Computed outward shift of the neighbours and maximum shift of a host atom of point defects in crystals that contain oxygen

For 20 point defects in crystals that contain oxygen I calculated the outward shift of the neighbours and maximum shift of a host atom with SevenNet-0, running the calculations in SevenNet. The results are in the table that follows.

```
crystal        crystal structure                                                                 defect  mean outward shift of neighbours (Å)  max. shift of a host atom (Å)
Ti6NO2                     P-31m                                            O vacancy, cell of 26 atoms                                 0.057                            0.1
Li2TaNbO6                     R3                             Li vacancy (site 1 of 2), cell of 39 atoms                                 0.103                            0.1
LaScO3                      Pnma                              O vacancy (5-fold site), cell of 39 atoms                                 0.107                            0.1
MgO                     P6_3/mmc                                           Mg vacancy, cell of 31 atoms                                 0.136                            0.1
GaInO3                       R3c                                    In-on-Ga antisite, cell of 40 atoms                                 0.114                            0.2
MgMnO3                       R-3                                    Mg-on-Mn antisite, cell of 40 atoms                                 0.117                            0.2
Li2NbBiO6                     R3                                    Nb-on-Bi antisite, cell of 40 atoms                                -0.102                            0.2
SrCaTi2O6                  I-42m                                           Ti vacancy, cell of 39 atoms                                 0.124                            0.2
ZrO2                    P4_2/nmc  Zr vacancy, −1.2% biaxial strain in the (001) plane, cell of 23 atoms                                 0.162                            0.2
MgAlInO4                     R3m                                    Al-on-In antisite, cell of 28 atoms                                -0.180                            0.2
ScGaCu2O4                  P-3m1                                    Sc-on-Cu antisite, cell of 32 atoms                                 0.111                            0.2
Lu2TaNbSi4O16              P-4m2                              O vacancy (site 1 of 4), cell of 23 atoms                                -0.199                            0.2
AlInCu2O4                   R-3m                                           Al vacancy, cell of 31 atoms                                 0.230                            0.2
TiIr2WO8                    Immm                                           Ir vacancy, cell of 23 atoms                                 0.186                            0.3
FeAl2O4                   spinel                                           Al vacancy, cell of 27 atoms                                 0.241                            0.3
ZnCdO2                      P3m1                    O vacancy (next to 1 Cd and 3 Zn), cell of 35 atoms                                 0.189                            0.4
ScAl3O6                       R3                             Al vacancy (site 3 of 3), cell of 39 atoms                                 0.200                            0.4
Ta3VO8                      Cmmm                              O vacancy (site 1 of 3), cell of 23 atoms                                -0.252                            0.4
ZrHf3O8                     Pmm2                             Hf vacancy (site 1 of 2), cell of 23 atoms                                 0.363                            0.5
ScGaSiGeO7                    P1                              O vacancy (site 5 of 7), cell of 32 atoms                                -0.378                            0.6
```

I find the largest outward shift of the neighbours for the Hf vacancy in ZrHf3O8, 0.363 Å, and the smallest for the O vacancy in ScGaSiGeO7, -0.378 Å. If I sort the crystals by maximum shift of a host atom, the outward shifts of the neighbours show no clear pattern along the list. Averaged over the 3 crystals that contain tantalum, the outward shift of the neighbours is -0.116 Å, compared with 0.099 Å for the remaining crystals.